**Values of mean nearest-neighbour distance, ionisation energy, band gap and surface energy for films with (001) faces that contain oxygen**

The table lists 8 films with (001) faces that contain oxygen together with their mean nearest-neighbour distance, ionisation energy, band gap and surface energy. All values were calculated with PBEsol in VASP.

```
crystal	crystal structure	film	mean nearest-neighbour distance (Å)	ionisation energy (eV)	band gap (eV)	surface energy (J/m²)
BeO(001)	P4_2/mnm	12.1 Å	1.59	7.017	5.504	1.913
SiGeN2O(001)	P2_1	4.8 Å	1.70	6.553	2.478	1.547
LiGaO2(001)	P4_12_12	8.0 Å	1.83	6.380	2.649	1.448
ZrHfO4(001)	P2/c	10.6 Å	2.05	5.971	3.331	1.288
TiO2(001)	I4_1/amd	11.9 Å	1.93	6.199	1.374	1.176
TaAlO4(001)	C2/m	12.3 Å	1.87	6.892	3.870	0.889
ZnO(001)	rock salt	8.5 Å	2.12	5.193	0.759	0.756
NaSbO2(001)	C2/c	6.6 Å	2.07	4.767	1.523	0.482
```

BeO(001) has the largest band gap in the table, 5.504 eV. At the other end, ZnO(001) has the smallest band gap, 0.759 eV. Compare the columns for band gap and ionisation energy. Where the band gap is larger, the ionisation energy is mostly higher too. The tendency does not hold everywhere. Take ZrHfO4(001) and SiGeN2O(001). The band gap of ZrHfO4(001) is 3.331 eV and that of SiGeN2O(001) is 2.478 eV, so ZrHfO4(001) has the larger band gap. Even so, the ionisation energy of ZrHfO4(001) is lower than that of SiGeN2O(001), 5.971 eV compared with 6.553 eV.